### Formation energy and volume per atom for crystals of space group R-3m

The values in the table are not measured but calculated: formation energy and volume per atom for 10 crystals of space group R-3m, obtained with SevenNet-l3i5 in SevenNet.

| crystal | formation energy (eV/atom) | volume per atom (Å³) |
|---|---|---|
| Pd3Bi2O2 | −0.24 | 18.99 |
| Ni3Pb2S2 | −0.34 | 18.25 |
| Mn2GaAg4Si | 0.12 | 16.57 |
| Ti4AlMo2Sn | −0.30 | 16.34 |
| RuW | 0.07 | 15.20 |
| YCo3 | −0.20 | 14.53 |
| GaCuO2 | −1.33 | 11.35 |
| Ta4MoC5 | −0.49 | 11.09 |
| Sc4AlN5 | −1.76 | 10.90 |
| ZrCdF6 | −2.70 | 10.09 |

In this set, no crystal has a volume per atom above that of Pd3Bi2O2 (18.99 Å³), and none has one below that of ZrCdF6 (10.09 Å³). On the whole, a larger volume per atom goes with a higher formation energy in this table. A case that runs against it is Ni3Pb2S2, whose volume per atom of 18.25 Å³ exceeds the 15.20 Å³ of RuW, while its formation energy of −0.34 eV/atom is lower than the value for RuW, 0.07 eV/atom. Compare Ta4MoC5 with Sc4AlN5. Their volumes per atom are almost equal, 11.09 Å³ and 10.90 Å³, while their formation energies differ clearly: −0.49 eV/atom against −1.76 eV/atom.